**Calculated ionisation energy, electron affinity and mean nearest-neighbour distance of single layers that contain iodine**

This entry collects the ionisation energy, electron affinity and mean nearest-neighbour distance of 11 single layers that contain iodine. The values are results of LDA calculations performed with SIESTA 5.4.2.

| crystal | ionisation energy (eV) | electron affinity (eV) | mean nearest-neighbour distance (Å) |
|---|---|---|---|
| CuI | 4.6 | 2.1 | 2.5848 |
| InI | 4.8 | 2.9 | 3.1612 |
| HfIN | 5.0 | 4.3 | 2.4157 |
| RbI | 5.6 | 1.3 | 3.5197 |
| KI | 5.8 | 1.3 | 3.3732 |
| ZrIN | 5.8 | 4.7 | 2.3920 |
| MgIBr | 6.1 | 2.4 | 2.7504 |
| CdI2 | 6.3 | 3.9 | 2.9530 |
| YIO | 6.4 | 3.0 | 2.5764 |
| MgI2 | 6.5 | 2.9 | 2.8998 |
| LiIO4 | 8.5 | 6.5 | 1.8539 |

The electron affinity generally decreases as the mean nearest-neighbour distance increases. Where the mean nearest-neighbour distance is larger, the electron affinity is for the most part smaller. The tendency does not hold for CdI2 and CuI. With a mean nearest-neighbour distance of 2.9530 Å, CdI2 lies above CuI at 2.5848 Å, yet the electron affinity of CdI2 is larger, with 3.9 eV against 2.1 eV. The largest mean nearest-neighbour distance in the table belongs to RbI (3.5197 Å). The smallest is that of LiIO4 (1.8539 Å).